Listed below are 9 sheets that contain antimony together with their mean nearest-neighbour distance and band gap. These values were obtained from PBE calculations in VASP.

```
crystal        mean nearest-neighbour distance (Å)  band gap (eV)
MnSbSe3                                       2.57           0.00
Sb2As2I6Br5Cl                                 2.62           2.59
PbSbPCl                                       2.72           0.00
Sc2Sb2Te2Se3S                                 2.75           1.35
Bi2Sb2Te3S3                                   2.81           0.95
Sb2As2Te5S                                    2.82           0.30
ScSbTe2S                                      2.82           1.11
GaSb3Te6                                      2.96           0.00
GeSnBi2Sb2Te8                                 3.04           0.59
```

The values of mean nearest-neighbour distance do not follow those of band gap in any recognizable pattern here. Of the crystals in the table, GeSnBi2Sb2Te8 has the largest mean nearest-neighbour distance, at 3.04 Å, and MnSbSe3 has the smallest, at 2.57 Å.